### Computed Fermi velocities for crystals that contain nitrogen

Using VASP, I obtained the Fermi velocities of 7 crystals that contain nitrogen at the r2SCAN+SOC level. These calculated values are listed in the table. All calculations start from structures that I relaxed previously with r2SCAN. The mean atomic mass follows from the formula and does not depend on the calculations.

| crystal | mean atomic mass (u) | mean Fermi velocity (×10⁵ m/s) |
|---|---|---|
| HfN (rock salt) | 96.2 | 11.05 |
| TaN (rock salt) | 97.5 | 10.10 |
| NbN (rock salt) | 53.5 | 8.91 |
| WMoN2 (Pmm2) | 77.0 | 5.34 |
| HfVCN (R3m) | 63.9 | 4.05 |
| ZrVCN (R3m) | 42.0 | 4.05 |
| TiMoN2 (P-6m2) | 43.0 | 2.41 |

In this set, the Fermi velocity is highest for HfN and lowest for TiMoN2, at 11.05 ×10⁵ m/s and 2.41 ×10⁵ m/s respectively. On the whole, the mean atomic mass rises with the Fermi velocity: where the Fermi velocity is higher, the mean atomic mass is mostly higher too. An exception is HfN: its Fermi velocity of 11.05 ×10⁵ m/s is higher than that of TaN (10.10 ×10⁵ m/s), but its mean atomic mass is lower, 96.2 u compared with 97.5 u.